This table gives 8 sheets that contain selenium and their interlayer binding energy, minimum direct gap and mean nearest-neighbour distance. All values come from PBE+D3(BJ) calculations run in VASP 6.6.1.

```
crystal	form	binding energy of the two layers (J/m²)	minimum direct gap (eV)	mean nearest-neighbour distance (Å)
InBiTe2Se	parallel, Te over In	0.40	0.55	2.9594
Sb2Te2Se	parallel, Se over Sb	0.38	0.46	2.9479
Bi2Se3	parallel, Se over Bi	0.34	0.64	2.9007
HfSe2	turned 180°, Se over a hollow	0.43	0.90	2.6873
GaInTeSe	parallel, Te over In	0.30	1.08	2.6473
MoTeSe	parallel, Se over Te	0.36	0.84	2.5987
WSeS	turned 180°, Se over W	0.55	1.21	2.4543
Ga2SeS	parallel, S over Ga	0.29	1.76	2.4095
```

Of the crystals in the table, InBiTe2Se has the largest mean nearest-neighbour distance, at 2.9594 Å. Ga2SeS has the smallest, at 2.4095 Å. The mean nearest-neighbour distance and the minimum direct gap tend to move in opposite directions. A larger mean nearest-neighbour distance usually goes with a smaller minimum direct gap. InBiTe2Se and Sb2Te2Se are an exception. InBiTe2Se has the larger mean nearest-neighbour distance (2.9594 Å against 2.9479 Å). Yet its minimum direct gap is larger, at 0.55 eV against 0.46 eV.